Computed mean nearest-neighbour distance, density and minimum direct gap for a set of crystals that contain oxygen

Listed below are 13 crystals that contain oxygen and their mean nearest-neighbour distance, density and minimum direct gap, each computed in VASP with PBE.

| crystal | structure | mean nearest-neighbour distance (Å) | density (g/cm³) | minimum direct gap (eV) |
|---|---|---|---|---|
| CaBHO3 | P2_1/c | 1.419 | 2.5 | 5.0 |
| YScB2O6 | R-3 | 1.555 | 3.7 | 4.5 |
| LaNbAl2O7 | Cmcm | 1.900 | 4.9 | 3.4 |
| Mg3Zn5O8 | Cm | 1.967 | 4.3 | 1.7 |
| MgTa2O6 | P4_2/mnm | 2.005 | 7.6 | 2.9 |
| Cd2WGeO6 | R3 | 2.032 | 7.2 | 1.5 |
| MgSnO2 | Ama2 | 2.034 | 4.6 | 1.5 |
| Li4NbSbO6 | C2 | 2.064 | 4.3 | 2.4 |
| KLaZrTiO6 | P2/m | 2.135 | 5.2 | 2.4 |
| Tl6SbAsO6 | Cm | 2.188 | 7.7 | 1.3 |
| Bi2O3 | R-3c | 2.290 | 9.2 | 2.6 |
| ScBi3O6 | P-3m1 | 2.296 | 7.7 | 1.4 |
| LiBiO2 | R-3m | 2.389 | 7.5 | 1.4 |

The minimum direct gaps range from 1.3 eV for Tl6SbAsO6 to 5.0 eV for CaBHO3. In general, the mean nearest-neighbour distance is smaller where the minimum direct gap is larger. Compare Bi2O3 and Cd2WGeO6: the minimum direct gap is larger for Bi2O3 (2.6 eV against 1.5 eV), whereas the mean nearest-neighbour distance of Bi2O3 is larger (2.290 Å against 2.032 Å). This does not follow the tendency.